The table lists the minimum direct gaps of 13 crystals of four elements, calculated with PBE in CP2K. All crystal structures had first been relaxed with r2SCAN+rVV10, and the calculations start from these. The mean atomic mass in the table is fixed by the formula of each crystal, so no calculation is needed for it.

| crystal | structure | mean atomic mass (u) | minimum direct gap (eV) |
|---|---|---|---|
| TaSn2BiO6 | Pmm2 | 72 | 1.646 |
| Ca2TaBiO6 | Pmm2 | 57 | 1.931 |
| Bi4Sb2Te8S | C2/m | 142 | 0.227 |
| GeBiSb3S7 | P3m1 | 73 | 0.537 |
| Sr2TaBiO6 | Pmm2 | 66 | 2.124 |
| HfGeSn2O8 | Pmm2 | 51 | 0.937 |
| GeBiSb3Te7 | P3m1 | 128 | 0.317 |
| GeBiSb3Se7 | P3m1 | 100 | 0.150 |
| SiPbTeC | R3m | 94 | 0.646 |
| PtSn2Se3S3 | Cm | 85 | 1.229 |
| HfTi2GeS8 | Pmm2 | 50 | 0.348 |
| HfSi2GeO8 | Pmm2 | 36 | 3.217 |
| HfTa2GeO8 | Pmm2 | 62 | 1.363 |

The largest minimum direct gap belongs to HfSi2GeO8, at 3.217 eV. The smallest minimum direct gap belongs to GeBiSb3Se7, at 0.150 eV. On the whole, the minimum direct gap and the mean atomic mass move in opposite directions: where the minimum direct gap is larger, the mean atomic mass is mostly lower. The trend does not hold for TaSn2BiO6 and HfTi2GeS8. Although TaSn2BiO6 has the larger minimum direct gap, 1.646 eV compared with 0.348 eV, its mean atomic mass of 72 u is higher than that of HfTi2GeS8, 50 u. Another case is Sr2TaBiO6 against HfGeSn2O8. With 2.124 eV, Sr2TaBiO6 has a larger minimum direct gap than HfGeSn2O8, which has 0.937 eV. Even so, the mean atomic mass of Sr2TaBiO6, 66 u, is higher than that of HfGeSn2O8, 51 u. If we take only the 6 crystals that contain oxygen, the mean minimum direct gap is 1.870 eV. The crystals outside this group give a mean of 0.493 eV.

Some of these crystals exist only on paper, and calculations like these do not show which of them can be made.